The table lists band gap, surface energy and ionisation energy for 18 films with (110) faces that contain nitrogen. All values were calculated with PBE in Quantum ESPRESSO.

```
crystal,crystal structure,film,band gap (eV),surface energy (J/m²),ionisation energy (eV)
NbN(110),I4_1md,6.2 Å,0.1,2.73,2.96
YScN2(110),P4/mmm,7.1 Å,0.2,0.95,3.15
Y2Sc2InN5(110),I4/mmm,4.7 Å,0.4,0.87,3.26
YSc2In2N5(110),I4mm,7.0 Å,0.4,0.84,3.84
LiZnN(110),half-Heusler,7.0 Å,0.5,0.89,2.87
InN(110),zinc blende,5.3 Å,0.6,1.31,5.14
Sc3In2N5(110),I4/mmm,6.9 Å,0.7,0.93,4.12
Sc2AlN3(110),I4/mmm,8.8 Å,0.8,0.97,3.62
Ca3BN3(110),P4/mmm,5.1 Å,0.9,0.58,2.92
Al2Ga2PN3(110),Fmm2,11.9 Å,0.9,1.75,4.49
Ge2N2O(110),Imm2,5.9 Å,1.4,1.45,6.44
Al2InN3(110),Cmc2_1,9.8 Å,1.6,1.78,5.38
ScBN2(110),C2/m,7.8 Å,1.9,0.04,4.33
BN(110),zinc blende,12.8 Å,2.5,2.77,6.67
MgSiN2(110),I-42d,9.8 Å,2.6,2.02,5.31
AlN(110),zinc blende,12.4 Å,2.7,2.22,5.65
LaTaN2F2(110),Cmc2_1,7.5 Å,2.7,0.79,4.93
LiSi2N3(110),Cmc2_1,4.6 Å,3.2,1.62,5.21
```

Crystals with a larger band gap mostly have a higher ionisation energy as well. An exception: LaTaN2F2(110) has a larger band gap than Ge2N2O(110) (2.7 eV against 1.4 eV), yet its ionisation energy of 4.93 eV is lower than the 6.44 eV of Ge2N2O(110).

The same happens for Ca3BN3(110) and YSc2In2N5(110). Of the two, Ca3BN3(110) has the larger band gap (0.9 eV vs. 0.4 eV). Its ionisation energy is still lower (2.92 eV vs. 3.84 eV). Splitting the table, the 3 crystals that contain yttrium average 0.3 eV in band gap. The others average 1.5 eV.